# Crystals of three elements and their minimum direct gap and effective hole mass

I calculated the minimum direct gap and effective hole mass of 12 crystals of three elements with AM05, running SIESTA 5.4.2, and set out the values in the table below. Before these calculations, I relaxed the structures with a different method, PBE.

```
crystal   structure  minimum direct gap (eV)  hole mass (mₑ)
YInN2        P4/nmm                      0.7             0.7
Al3Sb2As      P-4m2                      0.8             0.2
Al3SbAs2         Pm                      1.0             0.2
LaAsS3       P2_1/m                      1.2             0.7
TiSi3C4        P3m1                      1.3             0.7
Si5PbN8          Pm                      1.8             1.8
Sr3Ti2O7     I4/mmm                      2.1             1.4
LaLuO3       I4/mcm                      2.3             0.8
Mg4Zn3O7       Imm2                      2.3             2.3
LaLuO3        P-3m1                      3.2             3.8
KLiBr2       P4/mmm                      3.5             2.5
Si5GeN8          Pm                      4.0             1.0
```

Of the crystals in the table, Si5GeN8 has the largest minimum direct gap, 4.0 eV, and YInN2 the smallest, 0.7 eV. On the whole, crystals with a larger effective hole mass also have a larger minimum direct gap, although the rule is not without exceptions.

I note an exception in Mg4Zn3O7 and Si5GeN8. Although Mg4Zn3O7 has a larger effective hole mass (2.3 mₑ) than Si5GeN8 (1.0 mₑ), its minimum direct gap of 2.3 eV is smaller than the 4.0 eV found for Si5GeN8. The 3 crystals that contain arsenic have a mean minimum direct gap of 1.0 eV, the others one of 2.4 eV.